Computed shear modulus and density for crystals of space group P4/mmm

Listed here are 11 crystals of space group P4/mmm together with their shear modulus and density, which were computed with PBEsol using VASP. The mean atomic mass listed in the table is not a result of the calculations but follows directly from the chemical formula.

| crystal | shear modulus (GPa) | density (g/cm³) | mean atomic mass (u) |
|---|---|---|---|
| HfTaB2 | 137.4 | 12.48 | 95 |
| TaAl2Ru3 | 124.1 | 10.61 | 90 |
| BaHf2PbO6 | 98.6 | 9.39 | 80 |
| ZrHfC2 | 179.7 | 9.78 | 73 |
| Cs2TaNbO6 | 123.5 | 7.67 | 64 |
| Ba2InSbO6 | 79.9 | 7.03 | 61 |
| Sc2SbP | 47.5 | 4.70 | 61 |
| PdGeO2 | 29.2 | 7.26 | 53 |
| Sr2InSbO6 | 64.9 | 6.15 | 51 |
| Rb2Zr2O5 | 40.4 | 4.86 | 48 |
| Mg2ZnCdO4 | 81.5 | 5.65 | 36 |

The shear modulus and the density tend to rise together: where the shear modulus is higher, the density is mostly higher too. Mg2ZnCdO4 and PdGeO2 go against this: Mg2ZnCdO4 has the higher shear modulus of the two (81.5 GPa against 29.2 GPa), yet its density is lower (5.65 g/cm³ against 7.26 g/cm³). Taken separately, the 3 crystals that contain hafnium average 138.6 GPa in shear modulus, and the rest average 73.9 GPa.